The table below lists the mean nearest-neighbour distance, elastic constant C12 and minimum optical phonon frequency of 16 crystals of space group P3m1, which I calculated with PET-OMat-S in UPET.

| crystal | mean nearest-neighbour distance (Å) | C12 (GPa) | min. optical phonon at Γ (cm⁻¹) |
|---|---|---|---|
| WSiN2 | 1.82 | 244.0 | 177 |
| InBSbN | 1.91 | 58.4 | 68 |
| Zn5CuO6 | 1.99 | 103.0 | 46 |
| AlGa2SbN2 | 2.09 | 71.9 | 40 |
| Ti2Nb3CrN6 | 2.14 | 157.4 | 83 |
| Al2InBAs4 | 2.37 | 43.9 | 44 |
| Ga5SbP6 | 2.41 | 69.8 | 14 |
| Mn2CdHgS4 | 2.48 | 47.6 | 26 |
| Ti4MoAs4C | 2.49 | 86.1 | 61 |
| SiGe4Sn | 2.49 | 28.4 | 44 |
| Ga2InBSb4 | 2.57 | 32.2 | 15 |
| NiPtRu2 | 2.58 | 178.1 | 72 |
| CdHg4S5 | 2.59 | 42.2 | 13 |
| AlCuIr2 | 2.60 | 138.4 | 82 |
| Al4Sb3As | 2.61 | 35.0 | 42 |
| Zn5FeTe6 | 2.67 | 32.4 | 22 |

If we sort the table by elastic constant C12, SiGe4Sn comes at one end with 28.4 GPa and WSiN2 at the other with 244.0 GPa. Broadly, I see elastic constant C12 and minimum optical phonon frequency rising and falling together here, in the sense that a higher elastic constant C12 tends to come with a higher minimum optical phonon frequency. Not every pair fits. For Ga5SbP6 and SiGe4Sn the elastic constant C12 is 69.8 GPa and 28.4 GPa, the minimum optical phonon frequency 14 cm⁻¹ and 44 cm⁻¹, so Ga5SbP6 has the lower minimum optical phonon frequency in spite of its higher elastic constant C12. Of the crystals in the table, 4 contain nitrogen. Their mean elastic constant C12 is 132.9 GPa, against 69.8 GPa for the remaining ones. I should add that calculations of this kind cannot show whether every crystal here can be made. Some exist only on paper.